Computed density, formation energy and density of states near the Fermi level for a set of crystals that contain silicon

For 17 crystals that contain silicon, the density, formation energy and density of states near the Fermi level were calculated with PBE, using GPAW 26.7.0. The results are given in the table below. The mean atomic mass column follows from the chemical formula and does not depend on the calculations.

```
crystal        structure  density (g/cm³)  mean atomic mass (u)  formation energy (eV/atom)  DOS within 0.2 eV of the Fermi level (states/eV per atom)
TiVSi4              Amm2             4.24                 35.19                      -0.413                                                        0.5
FeSi            P6_3/mmc             4.42                 41.97                       0.252                                                        1.0
CaAl2SiPb           P3m1             4.47                 65.87                      -0.146                                                        0.3
Nb2Si3C5            P3m1             4.56                 33.01                      -0.015                                                        0.4
Ti2SiC            Pmn2_1             4.56                 33.96                      -0.529                                                        0.4
TiNi3Si3Ge            Pm             5.82                 47.60                      -0.344                                                        0.6
VSiGe               I4mm             6.04                 50.55                      -0.241                                                        0.4
CoNiSiGe              Pm             7.11                 54.59                      -0.381                                                        0.4
AlCo4Si            P-6m2             7.20                 48.47                      -0.244                                                        1.5
TaCoSi2Ge2           R3m             7.71                 73.55                      -0.129                                                        0.4
SiPb3Se             P3m1             7.74                145.73                       0.023                                                        0.4
TiTaSi2           P2_1/m             7.80                 71.25                      -0.605                                                        0.5
TaSiC2             P-6m2             8.04                 58.26                       0.317                                                        0.4
WMoSi2Ge2           Amm2             9.18                 80.20                      -0.203                                                        0.2
NiPd5Si2Ge          Amm2             9.26                 79.95                      -0.577                                                        0.2
TiTaW2Si4           Pmm2             9.64                 88.60                      -0.221                                                        0.4
PtIrSi      half-Heusler            15.02                138.46                      -0.632                                                        0.3
```

There is no clear connection between the density and the formation energy of these crystals. The formation energy ranges from -0.632 eV/atom for PtIrSi to 0.317 eV/atom for TaSiC2.

It should be kept in mind that some of these crystals exist only on paper. Calculations like these cannot show whether they can be made.